Listed below are net spin moment per atom and volume per atom of 17 crystals that contain iron. Every value was calculated with r2SCAN using GPAW 26.7.0.

| crystal | net moment per atom (μB) | volume per atom (Å³) |
|---|---|---|
| FeF2 (rutile) | 0.0 | 12.15 |
| KFeF3 (P4/mmm) | 0.0 | 13.82 |
| CrFeNiPt (Pmm2) | 0.0 | 12.94 |
| MgZnFe2F10 (C2) | 0.7 | 12.33 |
| VFeO4 (Cmcm) | 0.8 | 11.89 |
| FeSnPb (Ima2) | 0.9 | 21.39 |
| FePtB (Fmmm) | 0.9 | 11.06 |
| FeNiPt2 (P3m1) | 1.1 | 13.69 |
| Fe2Ni9Pt (Cmmm) | 1.1 | 11.26 |
| VFeO3 (R3c) | 1.2 | 10.12 |
| TaFe3 (Fm-3m) | 1.5 | 13.07 |
| FeAg (CsCl type) | 1.5 | 15.25 |
| MgFe4NiO8 (R3m) | 1.6 | 10.75 |
| FeNi (P4/mmm) | 1.8 | 11.24 |
| Fe2NiPt (Pmm2) | 1.8 | 12.88 |
| MnFeSb (P-62m) | 1.9 | 16.38 |
| FeO (rock salt) | 2.0 | 9.77 |

Here, knowing the net spin moment per atom of a crystal says little about its volume per atom. On average, the net spin moment per atom is 0.2 μB for the 3 crystals that contain fluorine and 1.3 μB for the others.